# Results for crystals of three elements: maximum atomic spin moment and Fermi velocity

Using FLEUR with LDA (VWN), we computed maximum atomic spin moment and Fermi velocity for 8 crystals of three elements. The values follow. All crystal structures had been relaxed with PBEsol before these calculations.

```json
[
  {"crystal": "FeRu2Pb", "structure": "Heusler", "max. spin moment of an atom (μB)": 3.055, "mean Fermi velocity (×10⁵ m/s)": 3.2},
  {"crystal": "NiAg2Ru", "structure": "Heusler", "max. spin moment of an atom (μB)": 1.375, "mean Fermi velocity (×10⁵ m/s)": 2.6},
  {"crystal": "MnNi2Sb", "structure": "Heusler", "max. spin moment of an atom (μB)": 3.404, "mean Fermi velocity (×10⁵ m/s)": 4.5},
  {"crystal": "NiPt2Ru", "structure": "Heusler", "max. spin moment of an atom (μB)": 0.969, "mean Fermi velocity (×10⁵ m/s)": 2.5},
  {"crystal": "MnInPd2", "structure": "Heusler", "max. spin moment of an atom (μB)": 3.833, "mean Fermi velocity (×10⁵ m/s)": 6.7},
  {"crystal": "Co2NiPt", "structure": "Pmmm", "max. spin moment of an atom (μB)": 1.730, "mean Fermi velocity (×10⁵ m/s)": 2.8},
  {"crystal": "MnCoNi2", "structure": "F-43m", "max. spin moment of an atom (μB)": 2.602, "mean Fermi velocity (×10⁵ m/s)": 1.4},
  {"crystal": "ZrCrN2", "structure": "P-3m1", "max. spin moment of an atom (μB)": 2.021, "mean Fermi velocity (×10⁵ m/s)": 2.5}
]
```

- Crystals whose maximum atomic spin moment is larger tend to have a higher Fermi velocity as well.
- This does not hold for MnCoNi2 and NiAg2Ru. Although MnCoNi2 has the larger maximum atomic spin moment (2.602 μB against 1.375 μB), its Fermi velocity of 1.4 ×10⁵ m/s is lower than the 2.6 ×10⁵ m/s of NiAg2Ru.
- Mean Fermi velocity: 4.2 ×10⁵ m/s for the 3 crystals that contain manganese, 2.7 ×10⁵ m/s for the others.